### Density of states near the Fermi level, mean nearest-neighbour distance and formation energy of crystals that contain iron

The table below holds 13 crystals that contain iron. Its columns give the density of states near the Fermi level, mean nearest-neighbour distance and formation energy. The values come from calculations with PBEsol in the unnamed code.

| crystal | structure | DOS within 0.2 eV of the Fermi level (states/eV per atom) | mean nearest-neighbour distance (Å) | formation energy (eV/atom) |
|---|---|---|---|---|
| In2FeF4 | I4/mmm | 0.737 | 2.24 | -1.632 |
| YFeSi | P4/nmm | 0.915 | 2.49 | -0.715 |
| FeCo3Si3Ge | R3 | 0.641 | 2.30 | -0.570 |
| FeRu2Si | Heusler | 0.719 | 2.53 | -0.365 |
| ScFeBC | P4mm | 0.600 | 1.83 | -0.250 |
| Al5FeCu4 | C2/m | 0.416 | 2.43 | -0.217 |
| Zr2Fe | I4/mcm | 1.007 | 2.67 | -0.178 |
| Fe4Co | C2/c | 1.304 | 2.37 | 0.008 |
| Fe4Ni | C2/m | 1.132 | 2.41 | 0.036 |
| Fe2Ni2Ir | R-3m | 1.141 | 2.47 | 0.053 |
| Fe2CoNi2 | I4mm | 1.040 | 2.39 | 0.059 |
| Cr5Fe | Cmmm | 1.023 | 2.42 | 0.059 |
| Mn2Fe3 | C2/m | 1.261 | 2.39 | 0.069 |

The formation energy and the density of states near the Fermi level tend to go together. A higher formation energy mostly comes with a higher density of states near the Fermi level. One exception is Al5FeCu4 against In2FeF4. Al5FeCu4 has the higher formation energy (-0.217 eV/atom against -1.632 eV/atom). Yet its density of states near the Fermi level is lower: 0.416 states/eV per atom against 0.737 states/eV per atom. Among the crystals that contain nickel, 3 in all, the mean density of states near the Fermi level is 1.104 states/eV per atom. Among the remaining ones it is 0.862 states/eV per atom. The range of the density of states near the Fermi level runs from 0.416 states/eV per atom for Al5FeCu4 to 1.304 states/eV per atom for Fe4Co.